Results for crystals that contain bromine: shear modulus, band gap and Poisson's ratio

The table lists the calculated shear modulus, band gap and Poisson's ratio of 8 crystals that contain bromine. All values were obtained with PBEsol in VASP. It is known that PBEsol usually gives band gaps smaller than those measured.

```
crystal,structure,shear modulus (GPa),band gap (eV),Poisson's ratio
Cs2ZrBr6,Fm-3m,6.1,2.71,0.27
KHBr2,I4/mcm,7.2,4.40,0.27
Tl2BrCl,R-3m,7.4,1.94,0.35
CsRbIBr,I4/mmm,7.6,3.50,0.28
RbK3Br4,Pm-3m,7.8,4.26,0.28
In2IBr,C2/m,9.9,0.81,0.30
Rb4Br3Cl,Im-3m,10.2,4.19,0.26
Mg6As2PBr3,R32,13.1,0.60,0.36
```

Where the band gap is larger, the Poisson's ratio is mostly lower. One deviation from the trend is found when RbK3Br4 is compared with Cs2ZrBr6: with a larger band gap (4.26 eV against 2.71 eV), RbK3Br4 nevertheless has a Poisson's ratio that is higher (0.28 against 0.27). With 4.40 eV, KHBr2 has the largest band gap of all crystals in the table, whereas the band gap of Mg6As2PBr3 is smallest, at 0.60 eV. When the crystals are divided according to whether they contain rubidium, the mean band gap is 3.98 eV for the 3 that do and 2.09 eV for those that do not.